Sheets that contain selenium and their ionisation energy, band gap and electron affinity

We calculated the ionisation energy, band gap and electron affinity of 8 sheets that contain selenium with LDA. The runs were done in GPAW 26.7.0. The table shows the results. The structures come from an earlier relaxation with PBE.

| crystal | ionisation energy (eV) | band gap (eV) | electron affinity (eV) |
|---|---|---|---|
| Sb2Se3 | 5.270 | 0.7 | 4.55 |
| Bi2Sb2Te3SeS2 | 5.659 | 0.6 | 5.11 |
| SiGeSn2Se6S2 | 6.156 | 0.3 | 5.86 |
| SnBiSbSe4 | 5.781 | 0.5 | 5.33 |
| SiGeSn2Se4S4 | 6.331 | 0.4 | 5.97 |
| SiGeSn2Se2S6 | 6.458 | 0.5 | 6.01 |
| BiSb3Se6 | 5.847 | 0.5 | 5.36 |
| Bi2Sb2Se5S | 5.889 | 0.5 | 5.40 |

The electron affinity is largest for SiGeSn2Se2S6 (6.01 eV) and smallest for Sb2Se3 (4.55 eV). Sorted by the electron affinity, the crystals stand in the same order as sorted by the ionisation energy. There is no exception. Among the crystals, 3 contain germanium. On average, their electron affinity is 5.95 eV. The remaining crystals average 5.15 eV.